Calculated values of the maximum shift of a host atom, outward shift of the neighbours and maximum gap near the Fermi level for 12 point defects in crystals that contain oxygen are summarized below. The calculations used LDA as implemented in VASP.

| crystal | crystal structure | defect | max. shift of a host atom (Å) | mean outward shift of neighbours (Å) | max. gap near the Fermi level (eV) |
|---|---|---|---|---|---|
| YScSi2O7 | C2 | O vacancy (site 3 of 4), cell of 32 atoms | 0.3 | −0.3 | 3.849 |
| Ga3PO7 | R3m | O vacancy (1-fold site), cell of 32 atoms | 0.2 | −0.2 | 2.526 |
| HfGeSn2O8 | Cmm2 | O vacancy (site 1 of 4), cell of 23 atoms | 0.6 | −0.1 | 2.124 |
| CrClO | – | Cl vacancy, sheet, cell of 23 atoms | 0.1 | 0.0 | 0.510 |
| ZrHfO4 | P2_1/c | Zr-on-Hf antisite, cell of 36 atoms | 0.0 | 0.0 | 3.671 |
| K2TaNbO6 | P4/mmm | K vacancy, cell of 29 atoms | 0.1 | 0.0 | 1.653 |
| Mg2TiGeO6 | R3 | Ti-on-Ge antisite, cell of 40 atoms | 0.1 | 0.0 | 3.387 |
| Li2MnO3 | C2/m | Li vacancy (site 1 of 3), cell of 35 atoms | 0.1 | 0.1 | 1.266 |
| MgSiO3 | Pnma | Mg vacancy, cell of 39 atoms | 0.1 | 0.1 | 6.057 |
| Mg2AlGa3O8 | Imm2 | Ga vacancy (6-fold site), cell of 27 atoms | 0.2 | 0.1 | 3.129 |
| MgZnO2 | P-4m2 | Mg vacancy, cell of 31 atoms | 0.2 | 0.2 | 2.006 |
| Al2O3 | C2/m | Al vacancy (6-fold site), cell of 29 atoms | 0.4 | 0.2 | 4.938 |

Within this table, the maximum gap near the Fermi level and the maximum shift of a host atom show no clear relation.